Values of Poisson's ratio, effective hole mass and band gap for 15 crystals that contain magnesium follow. They were calculated with PBEsol in the unnamed plane-wave code.

| crystal | structure | Poisson's ratio | hole mass (mₑ) | band gap (eV) |
|---|---|---|---|---|
| Mg2Ge2AsP3 | C2 | 0.3079 | 0.241 | 1.2 |
| Mg2Cd2SeS3 | Cm | 0.3672 | 0.579 | 1.8 |
| Ca3LiMgB3N6 | R-3m | 0.2777 | 0.778 | 2.1 |
| MgZn3Cd2O6 | Cm | 0.3883 | 0.452 | 0.5 |
| CaMgGaAgSe4 | I-4 | 0.4122 | 1.978 | 1.3 |
| Mg2Zn2CdS5 | Imm2 | 0.3448 | 0.578 | 2.0 |
| MgZn5Te5S | P3m1 | 0.3217 | 0.261 | 0.6 |
| MgZn4S4O | Imm2 | 0.3246 | 0.562 | 1.6 |
| Mg2ZnHgTe3S | Cm | 0.3424 | 0.279 | 1.0 |
| MgCd2Hg3S6 | Cm | 0.3735 | 0.149 | 0.3 |
| MgSn2Br6 | P-31m | 0.3521 | 0.504 | 1.6 |
| CaMgSe2 | C2/m | 0.3715 | 0.389 | 2.1 |
| MgZn4S3O2 | Imm2 | 0.3364 | 0.454 | 0.8 |
| MgZnCd2Se4 | I-4 | 0.3508 | 0.256 | 1.1 |
| MgPb2S3 | P-3m1 | 0.2850 | 0.225 | 0.3 |

Here the effective hole mass says little about the Poisson's ratio. For the 4 crystals that contain selenium, the Poisson's ratio averages 0.3754. The remaining crystals average 0.3322.